### Crystals that contain sulfur: minimum direct gaps

This table collects calculated minimum direct gaps for 14 crystals that contain sulfur, obtained with PBE0 in VASP 6.6.1. All structures used here had first been relaxed with PBEsol. The mean atomic mass in the table is not a calculated result but follows directly from the formula.

```
crystal,minimum direct gap (eV),mean atomic mass (u)
NaCSN (R3m),6.2,20.27
Li3PS4 (Pmn2_1),4.7,22.50
AlPS4 (I-4),4.4,31.03
Na6LiAuS4 (C2/m),4.7,39.17
Zn3Be2SeS4 (R3m),4.7,42.14
Ti2AlTlS6 (Pmm2),2.7,51.95
GaInCu2S4 (I-4),2.4,54.98
CsLiS (P4/nmm),4.3,57.30
CoSbS (P2_13),2.3,70.92
ZnCdSeS (P3m1),2.4,72.21
ZnHgSiSe2S2 (P-4),3.1,73.73
Cd4Te3S (Pmm2),2.1,108.06
Pb4SeS3 (R-3m),1.2,125.49
Hg7Se6S (Imm2),0.2,136.43
```

Among these crystals, the minimum direct gap is largest for NaCSN (6.2 eV) and smallest for Hg7Se6S (0.2 eV). The minimum direct gap and the mean atomic mass tend to move in opposite directions: a larger minimum direct gap usually goes with a lower mean atomic mass. Compared with GaInCu2S4, ZnHgSiSe2S2 has a larger minimum direct gap (3.1 eV against 2.4 eV) but a higher mean atomic mass (73.73 u against 54.98 u), which runs against the trend. The 3 crystals that contain lithium have a mean minimum direct gap of 4.6 eV, while the others have one of 2.9 eV.